Results for crystals that contain platinum: mean nearest-neighbour distance and density

This table collects mean nearest-neighbour distance and density for 14 crystals that contain platinum, all obtained from PBEsol calculations in VASP.

| crystal | structure | mean nearest-neighbour distance (Å) | density (g/cm³) |
|---|---|---|---|
| CrFeAuPt | Pmm2 | 2.602 | 14.66 |
| BaPt2 | cubic Laves | 2.951 | 14.25 |
| MnAgPtPb | P-43m | 2.784 | 13.00 |
| Zn3Pt10Sn3 | Amm2 | 2.681 | 16.58 |
| Ni2PdPt2 | Cm | 2.602 | 15.42 |
| PdPtSi | I-4m2 | 2.454 | 12.03 |
| Co3PtSi8 | Pmmm | 2.313 | 6.23 |
| SrPt5 | P6/mmm | 2.748 | 16.07 |
| NiCu8Pt3 | I-4m2 | 2.575 | 12.97 |
| TiPd2PtSi3Ge | Pm | 2.475 | 8.44 |
| Zn2Al2Pd5Pt7 | I-42m | 2.718 | 15.01 |
| CaCu2Pt3 | Cmmm | 2.627 | 12.70 |
| MnCoCuPt | Pmmm | 2.564 | 12.54 |
| Ce2Pt3Ru3B4 | P6/mmm | 2.264 | 12.47 |

The extremes of mean nearest-neighbour distance are 2.951 Å for BaPt2 and 2.264 Å for Ce2Pt3Ru3B4. Sorting by density shows a tendency: a higher density is usually paired with a larger mean nearest-neighbour distance. The tendency does not hold for Zn3Pt10Sn3 and BaPt2. Although Zn3Pt10Sn3 has the higher density, 16.58 g/cm³ against 14.25 g/cm³, its mean nearest-neighbour distance of 2.681 Å is smaller than the 2.951 Å of BaPt2. The comparison of Ni2PdPt2 with MnAgPtPb gives another exception. The values of density are 15.42 g/cm³ for Ni2PdPt2 and 13.00 g/cm³ for MnAgPtPb, and those of mean nearest-neighbour distance are 2.602 Å and 2.784 Å. The density of Ni2PdPt2 is thus higher, while its mean nearest-neighbour distance is smaller.